Density of states near the Fermi level and density in crystals of space group P4/nmm

The density of states near the Fermi level and density of 7 crystals of space group P4/nmm follow. They were calculated with VASP, using LDA. The mass column needs no calculation. The formula fixes it.

```
crystal	DOS within 0.2 eV of the Fermi level (states/eV per atom)	mean atomic mass (u)	density (g/cm³)
TaSiSb	0.213	110.3	10.4
ZrVSi	0.486	56.8	6.0
TiMo2N	0.580	63.4	8.5
ZrNiGe2	0.612	73.8	7.9
TaSiAs	0.229	94.7	10.1
TaSiP	0.229	80.0	9.1
ZrAg	0.545	99.5	8.8
```

There is a negative tendency. Where the density is higher, the density of states near the Fermi level is mostly lower. Not every pair fits. For TiMo2N the density is 8.5 g/cm³ and the density of states near the Fermi level is 0.580 states/eV per atom. For ZrVSi they are 6.0 g/cm³ and 0.486 states/eV per atom. The density of states near the Fermi level of TiMo2N is higher, although its density is higher. For the 3 crystals that contain tantalum, the density of states near the Fermi level averages 0.224 states/eV per atom. The remaining crystals average 0.556 states/eV per atom. The highest density of states near the Fermi level belongs to ZrNiGe2, at 0.612 states/eV per atom. The lowest density of states near the Fermi level belongs to TaSiSb, at 0.213 states/eV per atom.